Crystals that contain phosphorus: maximum zone-centre phonon frequency without LO shift and shear modulus

Here we look at 14 crystals that contain phosphorus. The table shows their maximum zone-centre phonon frequency without LO shift and shear modulus. We calculated these values with PET-MAD-S 1.6+D3(BJ), using UPET.

| crystal | structure | max. phonon at Γ, no LO shift (cm⁻¹) | shear modulus (GPa) |
|---|---|---|---|
| InBPN | P3m1 | 899.55 | 56 |
| AlB5PN5 | Cm | 1411.28 | 56 |
| GaB5PN5 | Cm | 1414.13 | 55 |
| InB5PN5 | Cm | 1394.65 | 49 |
| AlBPN | P-6m2 | 1045.43 | 48 |
| Al2Ga5As5P2 | R3m | 413.37 | 43 |
| Ga3In2P5 | C2 | 371.74 | 42 |
| LuAgPF | R3m | 322.27 | 40 |
| Ga3In2As4P | R3m | 358.45 | 35 |
| AlIn5P6 | Pm | 417.16 | 32 |
| In5As3P2 | Imm2 | 325.98 | 26 |
| In8As5P3 | R3m | 326.82 | 26 |
| In3CuP2Te2 | P-4m2 | 309.81 | 24 |
| HfPI | P3m1 | 299.64 | 22 |

- There is a tendency in the table. Crystals with a higher maximum zone-centre phonon frequency without LO shift generally show a higher shear modulus. It holds for most crystals, but not necessarily for all.
- The trend has exceptions, and InB5PN5 and InBPN are one example. InB5PN5 has a higher maximum zone-centre phonon frequency without LO shift than InBPN (1394.65 cm⁻¹ versus 899.55 cm⁻¹). Still, the shear modulus of InB5PN5 is lower (49 GPa versus 56 GPa).
- Which crystal has the highest maximum zone-centre phonon frequency without LO shift? The answer is GaB5PN5, with 1414.13 cm⁻¹. The lowest maximum zone-centre phonon frequency without LO shift is found for HfPI, with 299.64 cm⁻¹.
- Consider AlB5PN5 1411.28 cm⁻¹, GaB5PN5 1414.13 cm⁻¹, InB5PN5 1394.65 cm⁻¹. From one crystal to the next, one element moves down its group. The maximum zone-centre phonon frequency without LO shift goes up at some steps and down at others.